The table lists formation energy, density and volume per atom for 8 crystals of space group P4/mmm, calculated with PET-MAD-S 1.6 in UPET 0.3.1. Unlike the other columns, the mean atomic mass comes from the formula and was not calculated.

<table>
<tr><th>crystal</th><th>formation energy (eV/atom)</th><th>density (g/cm³)</th><th>volume per atom (Å³)</th><th>mean atomic mass (u)</th></tr>
<tr><td>PtRhW6</td><td>0.09</td><td>18.8</td><td>15.43</td><td>175.13</td></tr>
<tr><td>RbTlPb2I6</td><td>-1.00</td><td>4.9</td><td>49.78</td><td>146.56</td></tr>
<tr><td>InAuPd2</td><td>-0.46</td><td>13.0</td><td>16.72</td><td>131.16</td></tr>
<tr><td>K2PtBr4</td><td>-1.42</td><td>4.2</td><td>33.64</td><td>84.70</td></tr>
<tr><td>TiAlRu2</td><td>-0.80</td><td>8.3</td><td>13.94</td><td>69.25</td></tr>
<tr><td>Cs3Na2Cl5</td><td>-2.07</td><td>3.5</td><td>29.69</td><td>62.20</td></tr>
<tr><td>TaNbAl6</td><td>-0.43</td><td>5.8</td><td>15.69</td><td>54.47</td></tr>
<tr><td>K2PdF4</td><td>-2.41</td><td>3.4</td><td>18.09</td><td>37.23</td></tr>
</table>

Crystals with a higher density mostly have a higher formation energy as well. Compare InAuPd2 with TaNbAl6. With 13.0 g/cm³, InAuPd2 has a higher density than TaNbAl6 (5.8 g/cm³), and still its formation energy of -0.46 eV/atom is lower than that of TaNbAl6, which is -0.43 eV/atom. The highest formation energy in the table belongs to PtRhW6, at 0.09 eV/atom. At the other end is K2PdF4, with -2.41 eV/atom.